**Band gaps of crystals of space group Amm2 that contain selenium: calculated values**

Calculations with r2SCAN in GPAW 26.7.0 gave the band gaps shown below for 9 crystals of space group Amm2 that contain selenium. Structural relaxation was done separately, with PBEsol, prior to these calculations. Unlike the other columns, the mean atomic mass is fixed by the formula alone.

| crystal | mean atomic mass (u) | band gap (eV) |
|---|---|---|
| Mg3ZnSeS3 | 39.2 | 1.520 |
| Mg3ZnSe3S | 50.9 | 1.826 |
| Zn4SeS3 | 54.6 | 2.364 |
| Zn4Te2SeS | 78.5 | 1.425 |
| MgZnCd2Se4 | 78.8 | 1.601 |
| Sn6SeS5 | 79.3 | 0.146 |
| Zn4Te3Se | 90.4 | 1.260 |
| KYHf2Se6 | 95.9 | 0.526 |
| KLuHf2Se6 | 104.5 | 0.484 |

Zn4SeS3 has the largest band gap in the table, 2.364 eV, and Sn6SeS5 the smallest, 0.146 eV. Most crystals with a larger band gap show a lower mean atomic mass. One exception is Zn4SeS3 against Mg3ZnSeS3: Zn4SeS3 has the larger band gap (2.364 eV against 1.520 eV), yet its mean atomic mass is higher (54.6 u against 39.2 u). Mean band gap: 1.666 eV for the 6 crystals that contain zinc, 0.385 eV for the rest.